**Crystals of space group Pna2_1 that contain nitrogen: lattice parameter b and lattice parameter c**

The table lists the lattice parameter b and lattice parameter c of 10 crystals of space group Pna2_1 that contain nitrogen, as calculated with MACE-MPA-0 in MACE 0.3.16.

```
crystal  b (Å)  c (Å)
BeSiN2   5.793   4.70
MgSiN2   6.487   5.02
MnSiN2   6.593   5.06
ZnSiN2   6.341   5.08
GaAlN2   6.330   5.15
MgGeN2   6.643   5.25
ZnGeN2   6.516   5.26
ScGaN2   6.756   5.28
InAlN2   6.682   5.41
MgSnN2   6.917   5.56
```

The lattice parameter c ranges from 4.70 Å for BeSiN2 to 5.56 Å for MgSnN2. Where the lattice parameter c is larger, the lattice parameter b is, as a rule, larger too. This tendency is not followed by GaAlN2 and MgSiN2. Although GaAlN2 has the larger lattice parameter c (5.15 Å against 5.02 Å), its lattice parameter b is smaller (6.330 Å against 6.487 Å). Along MgSiN2 5.02 Å, MgGeN2 5.25 Å, MgSnN2 5.56 Å, where only one element changes down a group of the periodic table, the lattice parameter c increases steadily. A mean lattice parameter c of 4.96 Å is found for the 4 crystals that contain silicon, compared with 5.32 Å for the remainder.